**Elastic constant C13, maximum zone-centre phonon frequency without LO shift, elastic constant C44 and Young's modulus of crystals of two elements**

This entry collects calculated values of the elastic constant C13, maximum zone-centre phonon frequency without LO shift, elastic constant C44 and Young's modulus for 15 crystals of two elements. All calculations were carried out in CP2K 2026.2 at the PBE+D3(BJ) level.

| crystal | structure | C13 (GPa) | max. phonon at Γ, no LO shift (cm⁻¹) | C44 (GPa) | Young's modulus (GPa) |
|---|---|---|---|---|---|
| Ba3Si | P6_3/mcm | 4.7 | 193.7 | 3.35 | 10 |
| BiSb | R3m | 25.7 | 124.5 | 27.58 | 62 |
| InSb | wurtzite | 22.0 | 177.6 | 15.44 | 50 |
| ZnS | wurtzite | 44.5 | 339.1 | 26.74 | 85 |
| SnO2 | rutile | 117.7 | 705.2 | 84.96 | 197 |
| Ge3C | P3m1 | 36.2 | 637.2 | 51.65 | 136 |
| Ag2Hg | P6/mmm | 49.9 | 157.2 | 4.35 | 43 |
| LaC2 | I4/mmm | 24.3 | 1672.9 | 8.89 | 94 |
| Sn2P | I4_1/amd | 38.0 | 246.0 | 19.82 | 76 |
| Ba3Ge2 | P4_32_12 | 20.1 | 178.1 | 21.48 | 41 |
| InN | wurtzite | 81.9 | 553.6 | 45.58 | 136 |
| Ag2Bi3 | P-3m1 | 55.2 | 108.9 | 10.42 | 26 |
| Ba3Si2 | P4_32_12 | 24.6 | 343.4 | 24.13 | 45 |
| SrAu2 | P6/mmm | 34.4 | 127.8 | 24.41 | 55 |
| SiGe9 | I-4m2 | 38.9 | 385.7 | 60.66 | 118 |

At the upper end of the maximum zone-centre phonon frequency without LO shift values stands LaC2, with 1672.9 cm⁻¹. At the lower end stands Ag2Bi3, with 108.9 cm⁻¹. In general, a higher Young's modulus goes together with a higher maximum zone-centre phonon frequency without LO shift in this set, although the relation is not strict. One departure from this pattern concerns BiSb and Ba3Si. The Young's modulus of BiSb is higher (62 GPa against 10 GPa), while its maximum zone-centre phonon frequency without LO shift is lower (124.5 cm⁻¹ against 193.7 cm⁻¹). SrAu2 and Ba3Ge2 likewise depart from the tendency: SrAu2 has the higher Young's modulus (55 GPa against 41 GPa), but its maximum zone-centre phonon frequency without LO shift of 127.8 cm⁻¹ is lower than that of Ba3Ge2, which is 178.1 cm⁻¹.